# Comparing crystals of space group Pm by mean nearest-neighbour distance and density

The table below lists the mean nearest-neighbour distance and density of 12 crystals of space group Pm, all calculated with PBEsol in ABINIT.

| crystal | mean nearest-neighbour distance (Å) | density (g/cm³) |
|---|---|---|
| In4SeS3 | 2.5427 | 5.5 |
| Al3GaSb2As2 | 2.5099 | 4.4 |
| Al2Ga2AsP3 | 2.3735 | 3.6 |
| Ga4SeS3 | 2.3401 | 4.1 |
| Zn4SeS3 | 2.3307 | 4.5 |
| Al4SeS3 | 2.3204 | 2.5 |
| GaIn3N4 | 2.0509 | 6.8 |
| K2IClO6 | 1.8848 | 3.0 |
| ZrHfTi2O8 | 1.8839 | 3.7 |
| AlGa2BP2N2 | 1.8584 | 4.1 |
| NbVO5 | 1.8049 | 4.3 |
| AlGa2BN4 | 1.7461 | 5.0 |

No crystal in the table exceeds the density of GaIn3N4, at 6.8 g/cm³, and none falls below that of Al4SeS3, at 2.5 g/cm³. Sorting the crystals by density does not bring any clear order to their mean nearest-neighbour distances. Down the group, the density climbs steadily: Al4SeS3 2.5 g/cm³, Ga4SeS3 4.1 g/cm³, In4SeS3 5.5 g/cm³.